Here are 7 indium-doped crystals with their distance to the site's neighbours and change in volume per atom. The values were calculated with PBEsol, using VASP 6.6.1.

\begin{tabular}{lrrrr}
\hline
crystal & crystal structure & defect & mean distance to neighbours (Å) & change in volume (\%) \\
\hline
Sn2PbS3 & P-3m1 & In-doped, cell of 24 atoms & 2.9033 & -0.99 \\
Ta6SnPb & Pm-3 & In-doped, cell of 32 atoms & 2.9321 & -0.29 \\
MgF2 & P4\_2/mnm & In-doped, cell of 24 atoms & 2.2379 & 6.77 \\
TlPt5Si & P4/mmm & In-doped, +2.25\% biaxial strain in the (001) plane, cell of 28 atoms & 2.8629 & -0.41 \\
Co3O4 & Fd-3m & In-doped, cell of 28 atoms & 2.1224 & 4.14 \\
AlFe3 & Fm-3m & In-doped, cell of 32 atoms & 2.5420 & 1.92 \\
Ge3Sn & P-3m1 & In-doped, cell of 32 atoms & 2.6230 & -0.22 \\
\hline
\end{tabular}

The distance to the site's neighbours ranges from 2.1224 Å for In-doped Co3O4 up to 2.9321 Å for In-doped Ta6SnPb. As a rough guide, the crystals whose change in volume per atom is larger are mostly the ones whose distance to the site's neighbours is smaller. The tendency does not hold for In-doped Ta6SnPb and In-doped Sn2PbS3. Although In-doped Ta6SnPb has a larger change in volume per atom (-0.29 % against -0.99 %), its distance to the site's neighbours (2.9321 Å) is larger than that of In-doped Sn2PbS3 (2.9033 Å). Averaged over the 3 crystals that contain tin, the distance to the site's neighbours is 2.8195 Å. For the remaining crystals the mean is 2.4413 Å.